Here we compare 8 films that contain bismuth by their surface energy and mean nearest-neighbour distance. The values are not measured but calculated, with PET-MAD-S 1.6 in UPET 0.3.1.

```
crystal,crystal structure,film,surface energy (J/m²),mean nearest-neighbour distance (Å)
KTl2Bi(110),Heusler,11.5 Å,0.2,3.377
BiSb(001),P2/m,19.2 Å,0.3,2.946
CdSnBiSb(11-20),R3m,4.7 Å,0.4,2.791
GaIn2BiSb2(010),Imm2,6.9 Å,0.5,2.776
Li2LuBiS4(010),C2/m,3.8 Å,0.5,2.408
Ni2AuBi(110),Heusler,8.9 Å,0.5,2.580
BiVO4(110),I4_1/amd,10.3 Å,0.6,1.799
PdBi(11-20),NiAs type,6.5 Å,0.8,2.779
```

There is a tendency for mean nearest-neighbour distance and surface energy to run in opposite directions: a larger mean nearest-neighbour distance generally comes with a lower surface energy. The tendency has exceptions. One is PdBi(11-20), which has a larger mean nearest-neighbour distance than Li2LuBiS4(010) (2.779 Å against 2.408 Å) but a surface energy of 0.8 J/m², higher than the 0.5 J/m² of Li2LuBiS4(010). With a mean nearest-neighbour distance of 2.791 Å, CdSnBiSb(11-20) is very close to PdBi(11-20), at 2.779 Å. The surface energy is another matter: 0.4 J/m² for CdSnBiSb(11-20), 0.8 J/m² for PdBi(11-20).